For 8 crystals of three elements, the table gives the volume per atom, density and Young's modulus as calculated with r2SCAN+rVV10 in the unnamed code. Unlike the other columns, the mean atomic mass is not calculated but taken from the formula.

\begin{tabular}{lrrrrr}
\hline
crystal & structure & volume per atom (Å³) & mean atomic mass (u) & density (g/cm³) & Young's modulus (GPa) \\
\hline
AlB5N6 & P-62m & 9.489 & 14 & 2.41 & 189.0 \\
TaAlFe2 & Heusler & 12.520 & 80 & 10.60 & 404.3 \\
CdPbS2 & P4/mmm & 23.161 & 96 & 6.88 & 85.5 \\
MgSiAs2 & I-42d & 23.195 & 51 & 3.62 & 82.0 \\
Ga2In3P5 & I-4m2 & 23.229 & 64 & 4.57 & 104.1 \\
W3MoTe8 & P-6m2 & 25.694 & 139 & 8.98 & 75.3 \\
CsAgO & I4/mmm & 26.212 & 86 & 5.42 & 26.1 \\
As2Te2Se & R-3m & 26.634 & 97 & 6.04 & 57.7 \\
\hline
\end{tabular}

At the top of the range of Young's modulus is TaAlFe2 with 404.3 GPa. At the bottom is CsAgO with 26.1 GPa. In most cases, a crystal with a higher Young's modulus has a smaller volume per atom. Compare TaAlFe2 with AlB5N6. The Young's modulus of TaAlFe2 is higher (404.3 GPa against 189.0 GPa), while its volume per atom is larger (12.520 Å³ against 9.489 Å³).